## Table of density, formation energy and volume per atom: crystals of space group Amm2 that contain nitrogen

The table below lists the density, formation energy and volume per atom of 8 crystals of space group Amm2 that contain nitrogen, which I calculated with MACE-MPA-0+D3(BJ) in MACE. I did not calculate the mean atomic mass. It is fixed by the formula of each crystal.

| crystal | density (g/cm³) | mean atomic mass (u) | formation energy (eV/atom) | volume per atom (Å³) |
|---|---|---|---|---|
| AlB5N6 | 2.43 | 13.76 | −1.10 | 9.4 |
| B3PN2 | 2.33 | 15.24 | −0.37 | 10.9 |
| Al3B5N8 | 2.48 | 15.44 | −1.00 | 10.4 |
| AlB5P2N4 | 2.42 | 16.58 | −0.42 | 11.4 |
| Al2GaBN4 | 3.08 | 23.82 | −0.55 | 12.8 |
| Al2InBN4 | 3.51 | 29.45 | −0.17 | 13.9 |
| Sc2TaNbN4O2 | 4.63 | 45.18 | −1.90 | 16.2 |
| Hf3Ge3N4O6 | 7.48 | 56.59 | −1.84 | 12.6 |

The volume per atom ranges from 9.4 Å³ for AlB5N6 to 16.2 Å³ for Sc2TaNbN4O2. On the whole, the mean atomic mass is higher where the volume per atom is larger. I note Al2InBN4 against Hf3Ge3N4O6 as an exception: the volume per atom is 13.9 Å³ vs. 12.6 Å³, so the volume per atom of Al2InBN4 is larger, while its mean atomic mass, 29.45 u, is lower than the 56.59 u I get for Hf3Ge3N4O6. Similar volume per atom does not mean similar mean atomic mass here: Al2GaBN4 (12.8 Å³, 23.82 u) and Hf3Ge3N4O6 (12.6 Å³, 56.59 u). I keep in mind that calculations like these say nothing about whether each crystal can be made, and some exist only on paper.